Values of mean nearest-neighbour distance and net spin moment per atom for 9 films with (10-10) faces. They were calculated in GPAW with PBEsol.

| crystal | crystal structure | film | mean nearest-neighbour distance (Å) | net moment per atom (μB) |
|---|---|---|---|---|
| Ta4V2C3(10-10) | – | 8 Å, V at the surface | 2.098 | 0.31 |
| Co2Cu(10-10) | P-3m1 | 4.3 Å | 2.332 | 1.17 |
| FeCo(10-10) | R-3m | 3.6 Å | 2.392 | 2.25 |
| AlCo(10-10) | R-3m | 6.2 Å | 2.405 | 0.32 |
| CoCu(10-10) | NiAs type | 8.5 Å | 2.413 | 0.80 |
| NbFe2(10-10) | P6_3/mmc | 8.1 Å | 2.441 | 0.78 |
| FePd(10-10) | NiAs type | 4.6 Å | 2.511 | 1.66 |
| CoPdSn2(10-10) | P-3m1 | 3.4 Å | 2.516 | 0.28 |
| MnZnSe2(10-10) | P-3m1 | 9.8 Å | 2.604 | 1.20 |

The mean nearest-neighbour distance of MnZnSe2(10-10) is 2.604 Å, the largest here. The mean nearest-neighbour distance of Ta4V2C3(10-10) is 2.098 Å, the smallest here. In this table, net spin moment per atom and mean nearest-neighbour distance show no clear relation.